# A table of density and volume per atom for crystals of space group Cmmm that contain boron

In this example, the unnamed code and PBE were used to calculate the density and volume per atom for 10 crystals of space group Cmmm that contain boron, and the results are collected in the table below. Keep in mind that the mean atomic mass needs no calculation of this kind, since the formula already fixes it.

```
crystal  mean atomic mass (u)  density (g/cm³)  volume per atom (Å³)
MoSiB4                  27.88              4.5                10.333
SrPd2B3                 55.48              7.3                12.608
GaB8                    17.36              2.7                10.789
AlB2H2                  10.12              2.2                 7.528
ZrB2                    37.61              4.3                14.636
Ba2CdB2                 81.74              3.2                42.287
B2P                     17.53              2.8                10.583
Ga3B2As                 50.95              5.6                15.216
Sr2B3                   41.53              2.6                27.011
MgB4C                   13.26              2.3                 9.744
```

A quick scan shows that the volume per atom ranges from 7.528 Å³ for AlB2H2 up to 42.287 Å³ for Ba2CdB2. As a general pattern, the mean atomic mass tends to be higher where the volume per atom is larger. Some crystals may not follow it.

Not every pair follows it. Compare GaB8 and MoSiB4: the volume per atom of GaB8 is 10.789 Å³, that of MoSiB4 is 10.333 Å³, but for the mean atomic mass we find 17.36 u for GaB8 and 27.88 u for MoSiB4, so the mean atomic mass of GaB8 is lower. For a further exception, take Sr2B3 and SrPd2B3. You would expect Sr2B3, with the larger volume per atom of 27.011 Å³ against 12.608 Å³, to follow the trend. Its mean atomic mass, however, is lower: 41.53 u for Sr2B3 compared with 55.48 u for SrPd2B3.